We ran PET-OMAD-S calculations in UPET on 6 crystals of space group P2_1/c that contain oxygen, and the table shows the resulting volume per atom and density. Note on the columns: the mean atomic mass follows from the formula alone and does not depend on the calculations.

| crystal | volume per atom (Å³) | density (g/cm³) | mean atomic mass (u) |
|---|---|---|---|
| TiO2 | 9.5 | 4.64 | 26.6 |
| YNbO4 | 13.0 | 5.24 | 41.0 |
| ZrO2 | 11.6 | 5.87 | 41.1 |
| Ca2ZnWO6 | 11.6 | 6.11 | 42.5 |
| TiSnPb2O6 | 12.7 | 8.84 | 67.7 |
| HfO2 | 11.3 | 10.28 | 70.2 |

Ranking the crystals by mean atomic mass gives the same ranking as by density, all the way through. The density ranges from 4.64 g/cm³ for TiO2 up to 10.28 g/cm³ for HfO2.